# Calculated volume per atom and maximum zone-centre phonon frequency without LO shift of crystals of two elements

For 14 crystals of two elements, the table gives the volume per atom and maximum zone-centre phonon frequency without LO shift, all calculated in Quantum ESPRESSO 7.5 at the PBE level.

```
crystal               volume per atom (Å³)  max. phonon at Γ, no LO shift (cm⁻¹)
ZrH (P4_2/mmc)                      13.096                                1301.3
LiC (Immm)                          11.742                                1896.5
SiGe (Imm2)                         21.938                                 463.3
Mg2Sn (antifluorite)                26.298                                 209.8
TlBr (zinc blende)                  52.351                                  70.6
LiHf2 (I4/mmm)                      21.074                                 367.4
Si3Sn (R3m)                         24.001                                 457.6
NiPt (P4/mmm)                       13.382                                 232.8
Si3N4 (P6_3/m)                      10.639                                1028.5
NbW3 (Cu3Au type)                   16.956                                 221.6
MoO3 (ReO3 type)                    13.894                                 517.5
SrF2 (Pnma)                         15.352                                 352.8
AgI (wurtzite)                      36.389                                 109.6
CuPt3 (Pmmm)                        14.804                                 192.8
```

On the whole, a larger volume per atom goes along with a lower maximum zone-centre phonon frequency without LO shift in this table. Si3Sn and CuPt3 go against the trend. With 24.001 Å³ against 14.804 Å³, Si3Sn has the larger volume per atom, yet its maximum zone-centre phonon frequency without LO shift of 457.6 cm⁻¹ is higher than the 192.8 cm⁻¹ of CuPt3. SiGe and NiPt also go against the trend. SiGe has the larger volume per atom (21.938 Å³ against 13.382 Å³), yet its maximum zone-centre phonon frequency without LO shift is higher (463.3 cm⁻¹ against 232.8 cm⁻¹). The largest volume per atom in the table belongs to TlBr, at 52.351 Å³, and the smallest volume per atom belongs to Si3N4, at 10.639 Å³.

Calculated with PBE, volumes typically come out a bit larger than measured values, so the densities are a bit too low.